# Minimum direct gap, electron affinity and ionisation energy of films with (010) faces that contain antimony: Calculated Values

For 15 films with (010) faces that contain antimony, the minimum direct gap, electron affinity and ionisation energy were calculated with HSE06@PBE using GPAW, and the table gives the results. All calculations use structures previously relaxed with PBE.

| crystal | crystal structure | film | minimum direct gap (eV) | electron affinity (eV) | ionisation energy (eV) |
|---|---|---|---|---|---|
| Al2SbP(010) | Cm | 4.1 Å | 2.5 | 3.457 | 5.8 |
| AlGa2SbPN(010) | – | 7 Å, Sb at the surface | 2.2 | 3.388 | 5.6 |
| SrLiSbS3(010) | P2_1/c | 12.4 Å | 2.0 | 3.578 | 5.6 |
| Al4SbAs3(010) | Cm | 8.3 Å | 2.0 | 3.901 | 5.6 |
| AlGaSbAs(010) | Cm | 8.4 Å | 1.8 | 3.688 | 5.2 |
| Al2GaSb3(010) | Imm2 | 13.2 Å | 1.6 | 3.913 | 5.0 |
| Al4SbAsP2(010) | Cm | 10.1 Å | 1.5 | 4.278 | 5.6 |
| MgSiSb2(010) | Pna2_1 | 13.5 Å | 1.5 | 3.925 | 5.2 |
| Al2InSbP2(010) | – | 12 Å, Sb at the surface | 1.4 | 3.912 | 4.8 |
| AlGa2Sb2As(010) | – | 9 Å, As at the surface | 1.4 | 3.659 | 5.0 |
| LiSbSe2(010) | Cm | 5.7 Å | 1.3 | 4.101 | 5.4 |
| AlGa2SbP2(010) | – | 12 Å, Sb at the surface | 1.1 | 3.854 | 4.6 |
| ZnSb(010) | Pbca | 11.7 Å | 1.1 | 3.924 | 4.7 |
| Al3Ga2Sb5(010) | Cm | 6.6 Å | 1.0 | 4.482 | 5.1 |
| GaAlSb2(010) | Cm | 6.6 Å | 0.9 | 4.465 | 5.0 |

Al3Ga2Sb5(010) has the largest electron affinity, 4.482 eV, while AlGa2SbPN(010) has the smallest, 3.388 eV. Where the minimum direct gap is larger, the electron affinity is usually smaller. The tendency fails for Al4SbAsP2(010) and AlGa2SbP2(010). Although Al4SbAsP2(010) has the larger minimum direct gap, 1.5 eV against 1.1 eV, its electron affinity of 4.278 eV is larger than the 3.854 eV of AlGa2SbP2(010). The comparison of Al2GaSb3(010) with AlGa2Sb2As(010) gives one more exception. Although Al2GaSb3(010) has the larger minimum direct gap (1.6 eV against 1.4 eV), its electron affinity is larger than that of AlGa2Sb2As(010) (3.913 eV against 3.659 eV).